I ran PET-MAD-S 1.6 calculations in UPET for 9 point defects in crystals that contain magnesium, and the table below gives the change in volume per atom and distance to the site's neighbours that came out of them.

```
crystal     crystal structure                                         defect  change in volume (%)  mean distance to neighbours (Å)
Mg2Ag                  I4/mmm                     Cd-doped, cell of 27 atoms                 -0.35                            3.142
MgSe                rock salt                     As-doped, cell of 32 atoms                  0.31                            2.672
Mg6HgSn                P4/mmm                     Ga-doped, cell of 32 atoms                 -1.11                            3.087
MgNiH2                 P4/mmm  25% Zn, +1% biaxial strain in the (001) plane                  7.64                            2.063
MgSnAs2                 I-42d                                         25% Ga                 -0.98                            2.522
MgZnO2                   P3m1                                        16.7% F                  5.06                            2.161
Mg3ZnO4                  Pmmm                                       16.7% In                  8.90                            2.273
Li4Mg2SiSn               Cmm2                     Sb-doped, cell of 32 atoms                  0.25                            3.097
MgCuPI                   Pmm2                                       12.5% Te                  2.11                            2.686
```

Of all the crystals in the table, Mg3ZnO4 with 16.7% In has the largest change in volume per atom, at 8.90 %, while Ga-doped Mg6HgSn has the smallest, at -1.11 %. The change in volume per atom and the distance to the site's neighbours broadly run against each other here, so that a larger change in volume per atom usually comes with a smaller distance to the site's neighbours. An example that does not follow the pattern is Cd-doped Mg2Ag, whose change in volume per atom of -0.35 % exceeds the -1.11 % of Ga-doped Mg6HgSn, while the distance to the site's neighbours of Cd-doped Mg2Ag (3.142 Å) is larger than that of Ga-doped Mg6HgSn (3.087 Å). Among the crystals that contain tin, of which there are 3, the mean change in volume per atom comes to -0.61 %. The other crystals have a mean of 3.94 %.